For 13 crystals that contain indium, we calculated volume per atom and density with LDA as implemented in CP2K, and the results are collected below.

| crystal | volume per atom (Å³) | density (g/cm³) |
|---|---|---|
| Al6In2Te2Se3S3 (P3m1) | 25.199 | 4.0 |
| Y3InSe3S3 (R3m) | 24.479 | 4.8 |
| Ga2In2SbP3 (Cmm2) | 24.174 | 5.0 |
| AlGa2In2As5 (R3m) | 24.369 | 5.3 |
| Ga2InSb2P (Imm2) | 26.620 | 5.5 |
| In3SbAsP (Imm2) | 28.610 | 5.5 |
| InAgTeS (I2_12_12_1) | 27.470 | 5.8 |
| Y2GaInO6 (P-6m2) | 12.875 | 5.9 |
| AlGaIn2AsN3 (Amm2) | 15.518 | 5.9 |
| Sc2AlIn2N5 (Imm2) | 11.011 | 6.3 |
| AlIn4Sb4As (R-3m) | 25.140 | 6.9 |
| InSb2 (P6/mmm) | 26.637 | 7.4 |
| InAgSe2 (R-3m) | 21.211 | 7.4 |

In this table, the density and the volume per atom show no clear relation to each other. To get the density, divide the mean atomic mass (in u) by the volume per atom (in Å³) and multiply by 1.6605. The result is in g/cm³. The 5 crystals that contain antimony have a mean volume per atom of 26.236 Å³, and the others one of 20.267 Å³. The volumes here come from LDA, which usually makes them slightly smaller than measured and the densities slightly too high.